The table below lists 6 sheets that contain bromine with their maximum atomic spin moment and electron affinity. All values were calculated with HSE06 in VASP 6.6.1. The crystal structures had been relaxed with rev-vdW-DF2 before these calculations.

```
crystal          form  max. spin moment of an atom (μB)  electron affinity (eV)
MnZnBr4  single layer                              4.54                    3.53
FeBr3        2 layers                              4.01                    5.39
CrBr3    single layer                              3.10                    4.44
CrSBr        2 layers                              3.10                    5.09
CoNiBr4      2 layers                              2.62                    4.56
VBr3         2 layers                              1.91                    5.03
```

The maximum atomic spin moment is largest for MnZnBr4 (4.54 μB) and smallest for VBr3 (1.91 μB). In this table, the electron affinity and the maximum atomic spin moment show no clear relation. Compare CrSBr and VBr3: with an electron affinity of 5.09 eV and 5.03 eV, they are very close, yet the maximum atomic spin moment is 3.10 μB for one and 1.91 μB for the other.